For 11 crystals that contain calcium, we compute the volume per atom and density with PET-OMAD-S, using UPET, and collect the results in the table below. The column for mean atomic mass needs no calculation, since the formula alone determines it.

| crystal | structure | volume per atom (Å³) | mean atomic mass (u) | density (g/cm³) |
|---|---|---|---|---|
| SrCaTi2O6 | I-42m | 11.392 | 31.9 | 4.656 |
| CaTi2PbO6 | P4/mmm | 11.674 | 43.9 | 6.244 |
| CaMoO3 | cubic perovskite | 12.002 | 36.8 | 5.092 |
| KCaNbWO6 | F-43m | 12.383 | 45.2 | 6.060 |
| CaCu2O2 | I4_1/amd | 12.780 | 39.8 | 5.176 |
| SrCaPt3O8 | R3m | 13.577 | 64.7 | 7.912 |
| CaPd2P2 | Fmmm | 16.277 | 63.0 | 6.424 |
| CaAg2SiS4 | I222 | 20.366 | 51.5 | 4.200 |
| CaSi2 | P4_332 | 21.069 | 32.1 | 2.529 |
| CaCrSe4 | I4_1/amd | 27.106 | 68.0 | 4.165 |
| Ca2TeSe | R-3m | 28.097 | 71.7 | 4.236 |

The volume per atom ranges from 11.392 Å³ for SrCaTi2O6 up to 28.097 Å³ for Ca2TeSe. The mean atomic mass and the volume per atom mostly rise together: a higher mean atomic mass usually comes with a larger volume per atom. KCaNbWO6 does not follow this trend. Its mean atomic mass is higher than that of CaSi2 (45.2 u against 32.1 u), but its volume per atom is smaller (12.383 Å³ against 21.069 Å³). We find a further exception in SrCaPt3O8 and CaAg2SiS4. Although SrCaPt3O8 has the higher mean atomic mass (64.7 u for SrCaPt3O8, 51.5 u for CaAg2SiS4), its volume per atom of 13.577 Å³ is smaller than the 20.366 Å³ of CaAg2SiS4. The mean volume per atom is 12.301 Å³ for the 6 crystals that contain oxygen, compared with 22.583 Å³ for the rest of the table. With a mean atomic mass of 31.9 u for SrCaTi2O6 and 32.1 u for CaSi2, the two crystals are almost equal in this respect, yet the volume per atom is 11.392 Å³ for SrCaTi2O6 and 21.069 Å³ for CaSi2.